The net spin moment per atom and density of states near the Fermi level in this table rest on calculations with PBE in FLEUR and cover 7 crystals of four elements. The geometries rest on a prior relaxation with PBEsol, a different method from the one used for the values. Unlike the other columns, the mean atomic mass follows directly from the formula, not from the calculations.

```
crystal,net moment per atom (μB),mean atomic mass (u),DOS within 0.2 eV of the Fermi level (states/eV per atom)
GaCoNiCu (F-43m),0.24,63,1.2
Co4NiCu2Pt (P2/m),0.94,77,1.1
FeCo2NiB2 (Fmm2),0.67,42,1.0
V2NiPtSi2 (R3m),0.33,69,0.9
FeCoNiPd (Pmmm),1.38,70,0.7
CrWCN (I-4m2),0.48,65,0.6
CrW3CN3 (Pm),0.16,82,0.5
```

No clear pattern connects the densities of states near the Fermi level in this table with the net spin moments per atom. The mean net spin moment per atom is 0.81 μB for the 4 crystals that contain cobalt and 0.32 μB for all other entries. The net spin moment per atom ranges from 0.16 μB for CrW3CN3 to 1.38 μB for FeCoNiPd.